## Computed electronic permittivity and Young's modulus of crystals that contain silver

Calculations with PBEsol in Quantum ESPRESSO gave the electronic permittivity and Young's modulus for 15 crystals that contain silver, which are tabulated below.

| crystal | structure | electronic relative permittivity | Young's modulus (GPa) |
|---|---|---|---|
| Cs2LiAgCl4 | P4mm | 3.039 | 17.79 |
| Li3AgBr4 | Pm-3m | 4.293 | 40.28 |
| KAgBr2 | P4/mmm | 4.429 | 27.16 |
| AgHF2 | R-3m | 2.468 | 10.42 |
| Rb3AgCl4 | Pm-3m | 3.022 | 24.12 |
| ScAgS2 | P3m1 | 8.896 | 59.57 |
| K3AgBr4 | Pm-3m | 3.473 | 23.98 |
| AgPN2 | I-42d | 6.181 | 219.31 |
| Li2AgCl3 | Immm | 3.748 | 41.53 |
| Li2AgI3 | Cmc2_1 | 3.863 | 13.73 |
| LiAg3Br4 | Pm-3m | 5.767 | 32.77 |
| YAgSe2 | P3m1 | 8.642 | 43.05 |
| AgCNO | R3m | 3.523 | 10.14 |
| Cs2InAgF6 | Fm-3m | 2.734 | 37.34 |
| Li2NbAgS4 | P-42m | 3.745 | 21.45 |

The highest Young's modulus in the table was found for AgPN2, at 219.31 GPa, and the lowest for AgCNO, at 10.14 GPa. A higher electronic permittivity was, as a rule, accompanied by a higher Young's modulus. One deviation concerned Li2AgI3 and Cs2InAgF6. Although Li2AgI3 had the higher electronic permittivity, with 3.863 against 2.734, its Young's modulus (13.73 GPa) was lower than that of Cs2InAgF6 (37.34 GPa).